### Mean nearest-neighbour distance and energy above the bulk for a set of sheets that contain selenium

This table covers 10 sheets that contain selenium. For each, it gives the mean nearest-neighbour distance and energy above the bulk, calculated with PBE+D3(BJ) in VASP.

| crystal | form | mean nearest-neighbour distance (Å) | energy above the bulk (J/m²) |
|---|---|---|---|
| GaIn3TeSe3 | single layer | 2.61 | 0.295 |
| Al2SeS | 4 layers | 2.38 | 0.303 |
| HfSnSeS3 | 2 layers | 2.57 | 0.364 |
| Sb4Te3Se3 | 3 layers | 2.92 | 0.433 |
| GeSnSb4Se8 | 2 layers | 2.78 | 0.445 |
| HfVTe2Se2 | single layer | 2.62 | 0.531 |
| ZrPtSe2S2 | 2 layers | 2.48 | 0.531 |
| TaSeS | 3 layers | 2.51 | 0.567 |
| NbW2SeS5 | 2 layers | 2.43 | 0.628 |
| Pt2TeSe3 | single layer | 2.56 | 0.813 |

The energy above the bulk is highest for Pt2TeSe3, at 0.813 J/m², and lowest for GaIn3TeSe3, at 0.295 J/m². No clear trend connects the mean nearest-neighbour distance with the energy above the bulk in this set.